# Table of minimum optical phonon frequency and elastic constant C33 for crystals of two elements

This entry covers 16 crystals of two elements. Their minimum optical phonon frequency and elastic constant C33 come from PET-OMat-S calculations run in UPET 0.3.1.

| crystal | min. optical phonon at Γ (cm⁻¹) | C33 (GPa) |
|---|---|---|
| TaB2 (R-3m) | 145 | 492.3 |
| Pt4Mo (I4/m) | 107 | 354.6 |
| Cu5Ir (R-3m) | −86 | 316.9 |
| Ni2Cu5 (R-3m) | 53 | 285.7 |
| Pt5B (I4/mmm) | 20 | 281.3 |
| Pt3N (P6_322) | 45 | 247.9 |
| Al2Fe (I4/mmm) | 254 | 195.2 |
| Nb7Fe6 (R-3m) | 72 | 191.5 |
| NiS (NiAs type) | 100 | 177.1 |
| Sc4C3 (R-3m) | 114 | 174.4 |
| TiAl (P4/mmm) | 266 | 144.7 |
| La2O3 (P-3m1) | 98 | 125.5 |
| In3Ag2 (P-3m1) | 48 | 85.1 |
| ScZn2 (I4_1/amd) | 64 | 72.3 |
| LaAg2 (P6/mmm) | 75 | 41.6 |
| AlPb2 (I4/mmm) | 38 | 32.3 |

No clear link between the elastic constant C33 and the minimum optical phonon frequency shows up in these results. With an elastic constant C33 of 195.2 GPa, Al2Fe is very close to Nb7Fe6 at 191.5 GPa. In minimum optical phonon frequency, however, the two are well apart, at 254 cm⁻¹ and 72 cm⁻¹. The minimum optical phonon frequency ranges from −86 cm⁻¹ for Cu5Ir up to 266 cm⁻¹ for TiAl. Splitting the table helps here: 3 crystals contain aluminium, with a mean minimum optical phonon frequency of 186 cm⁻¹, against 66 cm⁻¹ for the others.

In this table, a negative frequency stands for an imaginary one. An imaginary frequency means the structure is not stable in this form.